The table lists the densities of states near the Fermi level of 21 crystals of three elements, calculated with WC in FLEUR. Before these calculations, the structures had been relaxed using PBE. The mean atomic mass is not a calculated result but follows directly from the formula.

```
crystal                    mean atomic mass (u)  DOS within 0.2 eV of the Fermi level (states/eV per atom)
Al3NiCu2 (P-3m1)                             44                                                      0.218
Li2LaAl (Heusler)                            45                                                      0.328
SrNbO3 (cubic perovskite)                    46                                                      0.246
Sc3SnC (Pm-3m)                               53                                                      0.506
Ni2SiGe (P4/mmm)                             55                                                      0.566
Mg2ZnPd (Heusler)                            55                                                      0.308
Mn2FeNi (P4/mmm)                             56                                                      0.978
Ni3PdSi2 (P-3m1)                             56                                                      0.560
Fe4CoNi2 (R-3m)                              57                                                      1.167
BaRuO3 (cubic perovskite)                    57                                                      0.581
Mn6GaBi (P-6m2)                              76                                                      0.963
Al3Rh2Ir (Cmmm)                              80                                                      0.304
Al3PtRh2 (Cmmm)                              80                                                      0.263
Fe3Co2Pd5 (C2/m)                             82                                                      0.909
TaNbP2 (R-3m)                                84                                                      0.737
Ce2TeO2 (I4/mmm)                             88                                                      2.361
Hf4MoN5 (R-3m)                               88                                                      0.412
Hf4CN3 (Pmmm)                                96                                                      0.286
PtIrSi2 (Pmn2_1)                            111                                                      0.135
Hf4PtSi3 (Pm)                               124                                                      0.585
PdIr4Si (P-6m2)                             151                                                      0.856
```

Of the crystals listed, Ce2TeO2 has the highest density of states near the Fermi level (2.361 states/eV per atom) and PtIrSi2 the lowest (0.135 states/eV per atom). The density of states near the Fermi level and the mean atomic mass do not appear to be related in any consistent way here. With nearly identical density of states near the Fermi level (0.581 states/eV per atom for BaRuO3, 0.585 states/eV per atom for Hf4PtSi3), the two crystals still show a clear difference in mean atomic mass: 57 u and 124 u respectively.